## Comparing minimum direct gap and volume per atom across crystals of space group I4/mmm

The following table covers 14 crystals of space group I4/mmm. It shows their calculated minimum direct gap and volume per atom, obtained with PW91 in SIESTA. Unlike the other columns, the mean atomic mass was not computed. It is simply read off from the formula.

| crystal | minimum direct gap (eV) | volume per atom (Å³) | mean atomic mass (u) |
|---|---|---|---|
| Sr2HgN2 | 1.050 | 20.4 | 80.77 |
| Ba2TiO4 | 1.962 | 15.6 | 55.22 |
| Sr2TiO4 | 2.161 | 13.9 | 41.01 |
| BaCu2Se2 | 0.506 | 22.1 | 84.47 |
| Ba2HfO4 | 3.657 | 17.0 | 73.88 |
| NaCuO | 1.400 | 15.7 | 34.18 |
| Sr2ZnN2 | 0.672 | 19.2 | 53.73 |
| BaO2 | 2.408 | 17.2 | 56.44 |
| BaCu2S2 | 0.540 | 19.6 | 65.71 |
| Nb2O5 | 0.920 | 19.3 | 37.97 |
| Ta2O5 | 1.567 | 19.2 | 63.13 |
| Ba2ZrO4 | 3.168 | 17.3 | 61.41 |
| LiCuO | 1.738 | 11.8 | 28.83 |
| Ba2PbO4 | 1.238 | 18.6 | 77.98 |

BaCu2Se2 has the largest volume per atom in the table, 22.1 Å³. At the other end, LiCuO has the smallest volume per atom, 11.8 Å³. Most crystals with a larger minimum direct gap have a smaller volume per atom. This is a tendency, not a strict rule.

Ba2HfO4 and LiCuO go against this tendency. Ba2HfO4 has the larger minimum direct gap of the two (3.657 eV and 1.738 eV), but its volume per atom of 17.0 Å³ is larger than that of LiCuO, which is 11.8 Å³. The volume per atom has no steady direction along Ba2TiO4 15.6 Å³, Ba2ZrO4 17.3 Å³, Ba2HfO4 17.0 Å³, even though each step only replaces one element by the next one down its group. It helps to look at a subset. Among the crystals, 10 contain oxygen. Their mean volume per atom is 16.6 Å³, against 20.3 Å³ for the remaining ones.